Point defects in crystals that contain nitrogen: change in volume per atom and distance to the site's neighbours

Calculations with PET-OMat-S in UPET 0.3.1 provided the change in volume per atom and distance to the site's neighbours for the 18 point defects in crystals that contain nitrogen in the following table.

| crystal | crystal structure | defect | change in volume (%) | mean distance to neighbours (Å) |
|---|---|---|---|---|
| Ta3Nb3CN5 | P4mm | 10% Se | 13.4 | 2.883 |
| AlBN2 | P-4m2 | Pb-doped, cell of 32 atoms | 3.7 | 2.090 |
| ZrN | rock salt | P-doped, cell of 32 atoms | 3.4 | 2.457 |
| WN | WC type | 5.56% Sb | 2.6 | 2.421 |
| TaNO | P2_1/c | P-doped, cell of 48 atoms | 2.4 | 2.386 |
| Al2PN | P3m1 | 11.1% Sn, −2% biaxial strain in the (0001) plane | 2.3 | 2.575 |
| ScGaN2 | R-3m | Y-doped, cell of 28 atoms | 2.2 | 2.317 |
| TiMoCN | P3m1 | In-doped, cell of 36 atoms | 1.9 | 2.311 |
| ScAl6GaN8 | C2/m | 12.5% C | 1.7 | 2.088 |
| In2AsN | R3m | 25% Cd, −2% biaxial strain in the (0001) plane | 1.6 | 2.292 |
| Hf3CN2 | Immm | B-doped, cell of 30 atoms | 0.8 | 2.300 |
| AlGa5N6 | Cm | 10% Zn | 0.8 | 2.035 |
| Al3Ga3PN5 | P3m1 | C-doped, cell of 36 atoms | 0.6 | 1.948 |
| Nb3MoN4 | P-6m2 | 6.25% C | 0.2 | 2.207 |
| Sc4InN5 | R-3m | 8.33% Hf | 0.1 | 2.236 |
| ZrWN2 | P-6m2 | Hf-doped, cell of 32 atoms | −0.2 | 2.129 |
| Hf3N2O3 | Cmcm | Nb-doped, cell of 32 atoms | −0.3 | 2.094 |
| AlN | wurtzite | 6.25% O | −0.4 | 1.970 |

Of all entries, Ta3Nb3CN5 with 10% Se has the largest distance to the site's neighbours (2.883 Å) and C-doped Al3Ga3PN5 the smallest (1.948 Å). Where the distance to the site's neighbours is larger, the change in volume per atom is in most cases larger too. This does not hold for In-doped TiMoCN and Pb-doped AlBN2. The distance to the site's neighbours of In-doped TiMoCN is larger (2.311 Å against 2.090 Å), while its change in volume per atom is smaller (1.9 % against 3.7 %). A further exception is found for Sc4InN5 with 8.33% Hf and ScAl6GaN8 with 12.5% C: Sc4InN5 with 8.33% Hf has the larger distance to the site's neighbours (2.236 Å against 2.088 Å), yet its change in volume per atom is smaller, at 0.1 % compared with 1.7 % for ScAl6GaN8 with 12.5% C. Averaged over the 3 crystals that contain carbon, the distance to the site's neighbours is 2.498 Å, compared with 2.216 Å for the rest.